For 16 crystals of four elements, the band gap, static permittivity and effective hole mass were calculated with r2SCAN+D3(BJ)-ATM using the unnamed code, and the results are collected in the table.

```
crystal            band gap (eV)  static relative permittivity  hole mass (mₑ)
AlGa2As2P (P3m1)            1.52                            12            0.21
CaGaAsO (P6_3mc)            2.10                            13            0.24
CaInAsO (P6_3mc)            1.34                            15            0.25
MgCdSn2P4 (I-4)             1.38                            12            0.27
CaAlAsO (P6_3mc)            2.53                            11            0.35
Mg2SiGeP4 (I-4)             1.70                            10            0.36
AlGaAu2O4 (R-3m)            0.55                            12            0.40
NbCu3Se2S2 (Cmm2)           1.61                             7            0.66
AlGaAg2S4 (I-4)             2.08                             8            0.76
ZnCdC2O6 (R-3)              4.00                             9            1.72
Y2TaNbO8 (C2)               4.16                            19            1.83
K2BrClO6 (R3m)              4.78                             6            1.95
LuYV2O8 (I-4)               3.06                            16            2.15
YV2InO8 (I-4)               2.50                            18            2.35
Zn4SiSnO8 (F-43m)           2.08                            14            2.38
SiGeSn2O8 (I-4m2)           2.59                            14            2.72
```

In this set, the static permittivity was highest for Y2TaNbO8, with 19, and lowest for K2BrClO6, with 6. Within this set, knowing the static permittivity of a crystal said little about its effective hole mass. The static permittivity increased step by step along CaAlAsO 11, CaGaAsO 13, CaInAsO 15, where only one element changed, going down its group.